Electron affinity, band gap and ionisation energy across films with (110) faces

For 19 films with (110) faces, LDA calculations in GPAW yield the electron affinity, band gap and ionisation energy shown in the table. These calculations use structures previously relaxed with PBEsol.

| crystal | crystal structure | film | electron affinity (eV) | band gap (eV) | ionisation energy (eV) |
|---|---|---|---|---|---|
| SiO2(110) | C222_1 | 8.7 Å | 2.74 | 5.6 | 8.35 |
| BN(110) | zinc blende | 19.1 Å | 4.58 | 2.4 | 7.01 |
| Ta2O5(110) | Cmmm | 11.1 Å | 4.50 | 2.3 | 6.83 |
| ZnS(110) | zinc blende | 5.7 Å | 3.93 | 2.3 | 6.24 |
| TiO2(110) | I4_1/amd | 10.7 Å | 4.94 | 2.3 | 7.20 |
| MgCdTe2(110) | I-42d | 6.9 Å | 3.79 | 1.9 | 5.69 |
| ZnSe(110) | – | 8 Å, Se at the surface | 4.06 | 1.9 | 5.92 |
| GaN(110) | zinc blende | 6.4 Å | 4.47 | 1.7 | 6.18 |
| BaCaTe2(110) | – | 10 Å, Ca at the surface | 3.36 | 1.5 | 4.83 |
| TlI(110) | – | 15 Å, Tl at the surface | 4.05 | 1.5 | 5.51 |
| CdSe(110) | zinc blende | 6.5 Å | 4.48 | 1.3 | 5.82 |
| SnS(110) | Pnma | 3.8 Å | 4.53 | 0.8 | 5.34 |
| GaCuSe2(110) | I-42d | 5.9 Å | 4.71 | 0.6 | 5.36 |
| InAs(110) | – | 11 Å, As at the surface | 4.51 | 0.5 | 5.05 |
| Hg2SeS(110) | Pmc2_1 | 11.0 Å | 5.21 | 0.4 | 5.61 |
| CdO(110) | zinc blende | 10.7 Å | 5.73 | 0.4 | 6.13 |
| TiSnS4(110) | Imma | 12.5 Å | 5.81 | 0.4 | 6.19 |
| GaAlAs2(110) | Pmn2_1 | 3.6 Å | 4.74 | 0.3 | 5.03 |
| Ga2BiSb(110) | – | 9 Å, Bi at the surface | 4.07 | 0.2 | 4.31 |

A higher ionisation energy usually goes with a larger band gap in this set. One exception is CdO(110) compared with BaCaTe2(110). Its ionisation energy is higher (6.13 eV against 4.83 eV), while its band gap is smaller (0.4 eV against 1.5 eV).